This table holds calculated values for 9 films with (110) faces that contain oxygen. It gives their surface energy and mean nearest-neighbour distance. SevenNet-l3i5+D3(BJ) in SevenNet was used.

| crystal | crystal structure | film | surface energy (J/m²) | mean nearest-neighbour distance (Å) |
|---|---|---|---|---|
| TiO2(110) | Pbcn | 3.5 Å | 0.888 | 1.8046 |
| ZrHfO4(110) | I4_1/a | 7.1 Å | 1.318 | 2.0322 |
| HfSiO4(110) | F-43m | 5.9 Å | 0.566 | 1.6883 |
| TaRhO4(110) | I4_1md | 9.5 Å | 1.475 | 1.9400 |
| GeO2(110) | rutile | 15.9 Å | 1.242 | 1.8708 |
| Ta2O5(110) | Cmmm | 3.7 Å | 0.743 | 1.8906 |
| MgO(110) | rock salt | 13.5 Å | 2.633 | 2.0676 |
| Ca2Ti2MnO8(110) | C2/m | 10.4 Å | 1.135 | 1.9368 |
| In2Si2O7(110) | C2/m | 15.7 Å | 1.038 | 1.7289 |

Crystals with a higher surface energy mostly have a larger mean nearest-neighbour distance. One exception is In2Si2O7(110). It has a higher surface energy than Ta2O5(110) (1.038 J/m² against 0.743 J/m²), but a smaller mean nearest-neighbour distance (1.7289 Å against 1.8906 Å). The mean nearest-neighbour distance is largest for MgO(110) (2.0676 Å) and smallest for HfSiO4(110) (1.6883 Å).